**Values of band gap and electron affinity across sheets that contain oxygen**

Using VASP at the HSE06 level, we calculated the band gap and electron affinity of 9 sheets that contain oxygen. The table summarizes the results. The crystal structures were relaxed beforehand with PBE+D3(BJ).

```
crystal	form	band gap (eV)	electron affinity (eV)
TaVO5	single layer	3.42	6.29
Hg6Si2O7	2 layers	2.81	3.70
NbIBrO	2 layers	1.82	4.22
Sb2Te2O	2 layers	0.80	4.05
ZrP2H2O6	2 layers	6.11	1.61
Ge2CO2	4 layers	2.84	5.57
InClO	2 layers	3.99	4.72
NaBH4O4	2 layers	6.21	1.00
V2O5	single layer	3.58	6.26
```

Among these crystals, the band gap of NaBH4O4 is largest, at 6.21 eV. That of Sb2Te2O is smallest, at 0.80 eV. Across these crystals, the band gap does not follow the electron affinity in any evident way.